Crystals that contain tantalum and their densities of states near the Fermi level

Calculated values of densities of states near the Fermi level are reported here for 16 crystals that contain tantalum. They were obtained with PySCF 2.15.1 at the PBEsol level. We note that the mean atomic mass follows from the composition and was not computed.

| crystal | structure | DOS within 0.2 eV of the Fermi level (states/eV per atom) | mean atomic mass (u) |
|---|---|---|---|
| TaNbS5 | I4mm | 0.435 | 62.0 |
| Ta2C | CdI2 type | 0.227 | 124.6 |
| TaSi3Ge4 | P-4m2 | 0.501 | 69.5 |
| Ba2TaVO6 | P4/mmm | 0.266 | 60.3 |
| TaMo | Cmmm | 0.669 | 138.4 |
| TaTe2 | C2/m | 0.352 | 145.4 |
| TaCuTe3 | Amm2 | 0.584 | 125.5 |
| TaSi2 | P6_222 | 0.361 | 79.0 |
| TaCuS3 | Amm2 | 0.407 | 68.1 |
| Ta3Nb3Al2 | R32 | 1.390 | 109.4 |
| TaCr3CN3 | P3m1 | 0.407 | 48.9 |
| TaSiC2 | P6_3mc | 0.338 | 58.3 |
| TaGeSnC | Pmm2 | 0.487 | 96.1 |
| TaAs | WC type | 0.142 | 127.9 |
| TaCuSe3 | Amm2 | 0.486 | 96.3 |
| TaWSi3Ge | Amm2 | 0.239 | 86.9 |

No clear relation between the density of states near the Fermi level and the mean atomic mass is apparent in this table. Across the table, the density of states near the Fermi level is highest for Ta3Nb3Al2 (1.390 states/eV per atom) and lowest for TaAs (0.142 states/eV per atom). The density of states near the Fermi level rises steadily on going down the group in the series TaCuS3 0.407 states/eV per atom, TaCuSe3 0.486 states/eV per atom, TaCuTe3 0.584 states/eV per atom.